This table lists the volume per atom and density of 10 crystals that contain tellurium. The values were calculated with PET-OMAD-S in UPET 0.3.1.

| crystal | volume per atom (Å³) | density (g/cm³) |
|---|---|---|
| LuTe (NiAs type) | 26.52 | 9.5 |
| RhTe (wurtzite) | 23.40 | 8.2 |
| ZnPbTe2 (I4/mcm) | 27.22 | 8.0 |
| Hg3Pb3TeSe2S3 (P31m) | 31.47 | 7.1 |
| SnTeSe (P3m1) | 26.70 | 6.7 |
| RbMo3Te3 (P6_3/m) | 27.26 | 6.6 |
| Zn2CdHgTe4 (R3m) | 31.17 | 6.4 |
| NaAg2BiTe4 (I-42m) | 35.40 | 5.6 |
| NaBiTe2 (R3m) | 39.34 | 5.1 |
| Ca4Te3S (Pm-3m) | 29.06 | 4.1 |

The density ranges from 4.1 g/cm³ for Ca4Te3S to 9.5 g/cm³ for LuTe. Crystals with a higher density tend to have a smaller volume per atom. This is a general trend and not a strict rule. One exception can be seen when Hg3Pb3TeSe2S3 is compared with RbMo3Te3. Hg3Pb3TeSe2S3 has the higher density, 7.1 g/cm³ against 6.6 g/cm³. But its volume per atom is larger, 31.47 Å³ against 27.26 Å³. Why is Hg3Pb3TeSe2S3 denser than RbMo3Te3, even with its larger volume per atom? The answer lies in the atomic masses. On average the atoms of Hg3Pb3TeSe2S3 weigh 133.8 u. Those of RbMo3Te3 weigh 108.0 u. The heavier atoms outweigh the extra volume.